I ran PET-OMAD-S calculations in UPET 0.3.1 for 7 crystals that contain scandium, and the table collects the resulting shear modulus and entropy at 298 K.

```
crystal,shear modulus (GPa),entropy at 298 K (J/(K·mol of atoms))
ScHfCo4Si4 (Cmmm),99.01,22.8
ScS (rock salt),58.34,24.8
ScAlRh2 (P4/mmm),77.69,27.7
Sc4Se3S (Pm-3m),44.65,30.6
ScOs2 (P6_3/mmc),66.72,34.9
Sc3AuRh2 (P-3m1),34.99,37.6
ScInPd2 (Heusler),37.77,39.4
```

The entropy at 298 K and the shear modulus largely move against each other: the higher the one, the lower the other, as a rule. The tendency does not hold for ScAlRh2 compared with ScS. Although the entropy at 298 K of ScAlRh2 is higher (27.7 J/(K·mol of atoms) against 24.8 J/(K·mol of atoms)), its shear modulus, 77.69 GPa, is higher than the 58.34 GPa of ScS. If I sort the table by shear modulus, ScHfCo4Si4 comes out on top at 99.01 GPa and Sc3AuRh2 at the bottom at 34.99 GPa.